The table below lists the lattice parameter a and density of 12 crystals with the fcc structure, all of which were calculated with BLYP in VASP.

<table>
<tr><th>crystal</th><th>a (Å)</th><th>density (g/cm³)</th></tr>
<tr><td>C</td><td>3.20</td><td>2.4</td></tr>
<tr><td>Cr</td><td>3.66</td><td>7.0</td></tr>
<tr><td>Ta</td><td>4.27</td><td>15.4</td></tr>
<tr><td>Ni</td><td>3.57</td><td>8.5</td></tr>
<tr><td>Mo</td><td>4.06</td><td>9.5</td></tr>
<tr><td>Ti</td><td>4.14</td><td>4.5</td></tr>
<tr><td>Ge</td><td>4.44</td><td>5.5</td></tr>
<tr><td>Pt</td><td>4.06</td><td>19.4</td></tr>
<tr><td>Sn</td><td>4.98</td><td>6.4</td></tr>
<tr><td>Se</td><td>4.51</td><td>5.7</td></tr>
<tr><td>As</td><td>4.41</td><td>5.8</td></tr>
<tr><td>B</td><td>2.90</td><td>3.0</td></tr>
</table>

We see no clear relation between the lattice parameter a and the density in this table.